Results for crystals that contain cadmium (Debye temperature and Young's modulus)

The table lists 20 crystals that contain cadmium with their Debye temperature and Young's modulus. Every value comes from my MACE-MPA-0 calculations in MACE.

| crystal | structure | elastic Debye temperature (K) | Young's modulus (GPa) |
|---|---|---|---|
| GaInCdTe4 | P222 | 155.7 | 33.08 |
| Cd8Te3Se2S3 | Pm | 175.2 | 37.55 |
| Cd6TeSeS4 | C222 | 185.3 | 38.02 |
| Mg2ZnCd3Te2Se4 | Cm | 198.2 | 42.60 |
| MgZnCdTeSe2 | Cmc2_1 | 212.8 | 47.24 |
| Zn2CdTe2Se | Cm | 199.3 | 48.56 |
| Ga4CdSnO8 | F-43m | 266.9 | 58.10 |
| Zn3CdSiSnO8 | R3m | 304.9 | 70.55 |
| In2Cd2O5 | P6_3/mmc | 270.9 | 71.69 |
| MgZn2CdO4 | C2 | 326.1 | 73.92 |
| SrCd2P2 | P-3m1 | 274.1 | 74.99 |
| Mn2GaCdNi4 | R-3m | 310.9 | 108.92 |
| ZnCdGeSnO6 | R3 | 379.5 | 111.77 |
| CdAl2O4 | R3m | 448.7 | 118.79 |
| Ti2ZnCdO6 | R3 | 443.3 | 129.70 |
| Hf4ZnCdO10 | Amm2 | 348.9 | 131.11 |
| MgZn2Cd2O5 | C2/m | 421.6 | 143.60 |
| CdAs2O6 | P-31m | 477.4 | 156.28 |
| ZnAl2Ga2CdO8 | Imm2 | 531.9 | 179.71 |
| Zn3CdSi2Ge2O12 | P1 | 659.4 | 278.31 |

I get the highest Debye temperature for Zn3CdSi2Ge2O12 (659.4 K) and the lowest Debye temperature for GaInCdTe4 (155.7 K). As far as I can see, Debye temperature and Young's modulus tend to rise together here.

An exception I noticed is CdAl2O4: its Debye temperature of 448.7 K is above the 348.9 K of Hf4ZnCdO10, but its Young's modulus, 118.79 GPa, is lower than the 131.11 GPa I get for Hf4ZnCdO10. For the 6 crystals that contain tellurium I get a mean Debye temperature of 187.8 K, against 390.3 K for all the others.